## Lattice thermal conductivity at 300 K and elastic constant C44 for a set of crystals of three elements

The table below lists the lattice thermal conductivity at 300 K and elastic constant C44 of 6 crystals of three elements, all calculated with PET-OMAD-S in UPET.

```
crystal                lattice thermal conductivity at 300 K (W/(m K))  C44 (GPa)
GaAgO2 (P6_3/mmc)                                                   20       13.9
Cd2TeS (P-4m2)                                                       4       18.8
MgHg2S3 (I-4m2)                                                      1       23.8
SrZn2As2 (P-3m1)                                                     5       29.8
Al2InSb3 (I-4m2)                                                    13       31.9
ZrPtGe (half-Heusler)                                               14       71.7
```

Of the crystals listed, ZrPtGe has the highest elastic constant C44, 71.7 GPa, and GaAgO2 the lowest, 13.9 GPa. No clear trend links the lattice thermal conductivity at 300 K to the elastic constant C44 among the entries listed.